**Table of net spin moment per atom, volume per atom and formation energy for crystals of three elements**

For 8 crystals of three elements, we calculated the net spin moment per atom, volume per atom and formation energy with PBE+U in VASP 6.6.1, and the results are collected below. The mean atomic mass depends only on the formula, so it is not an outcome of the calculations.

```
crystal     structure  mean atomic mass (u)  net moment per atom (μB)  volume per atom (Å³)  formation energy (eV/atom)
LaFe7O12         Im-3                 36.09                       0.2                  10.9                      -1.884
LiCr8O13          R-3                 28.68                       1.0                  11.1                      -2.184
Zr3MnO8          Fmm2                 38.05                       0.0                  11.2                      -3.313
Cr2Bi2O7        Fd-3m                 57.63                       0.7                  13.8                      -1.366
Eu6Ni16Si7      Fm-3m                 70.60                       1.5                  14.6                      -0.361
Co2Te3O9       P6_3/m                 46.05                       0.0                  15.7                      -1.338
Cs2Co3O4         C2/c                 56.29                       0.0                  17.3                      -1.313
Eu5Si2Sb2        Cmce                117.72                       4.1                  32.4                      -0.709
```

Broadly speaking, crystals whose formation energy is higher mostly have a higher mean atomic mass too. This does not hold for LaFe7O12 and Zr3MnO8. The formation energy of LaFe7O12 is higher (-1.884 eV/atom against -3.313 eV/atom), but its mean atomic mass of 36.09 u is lower than the 38.05 u of Zr3MnO8. Of all the entries, Eu6Ni16Si7 comes out with the highest formation energy (-0.361 eV/atom) and Zr3MnO8 with the lowest formation energy (-3.313 eV/atom).